A table of density of states near the Fermi level and lattice parameter a for crystals of space group F-43m

Below are calculated values of the density of states near the Fermi level and lattice parameter a for 8 crystals of space group F-43m, obtained with rVV10 in VASP 6.6.1.

```
crystal     DOS within 0.2 eV of the Fermi level (states/eV per atom)  a (Å)
CoCu2Au                                                         1.553  6.037
MnCoNiGe                                                        0.964  5.819
MnCoNiSi                                                        0.959  5.686
TiCu2Au                                                         0.882  6.211
MnCoNiSn                                                        0.879  6.069
MnCoNiPb                                                        0.846  6.204
SrCaHfAlO6                                                      0.454  7.924
Cu2AuPt                                                         0.364  6.248
```

There is a general tendency for the density of states near the Fermi level to be lower where the lattice parameter a is larger. CoCu2Au and MnCoNiSi run against this tendency. Although the lattice parameter a of CoCu2Au is larger, 6.037 Å as against 5.686 Å, its density of states near the Fermi level (1.553 states/eV per atom) is higher than that of MnCoNiSi (0.959 states/eV per atom). The lattice parameter a is largest for SrCaHfAlO6 (7.924 Å) and smallest for MnCoNiSi (5.686 Å). A similar lattice parameter a, 6.211 Å for TiCu2Au and 6.248 Å for Cu2AuPt, does not mean a similar density of states near the Fermi level here: the values are 0.882 states/eV per atom and 0.364 states/eV per atom.

These calculations do not establish that all the crystals can be made, and some of them exist only on paper.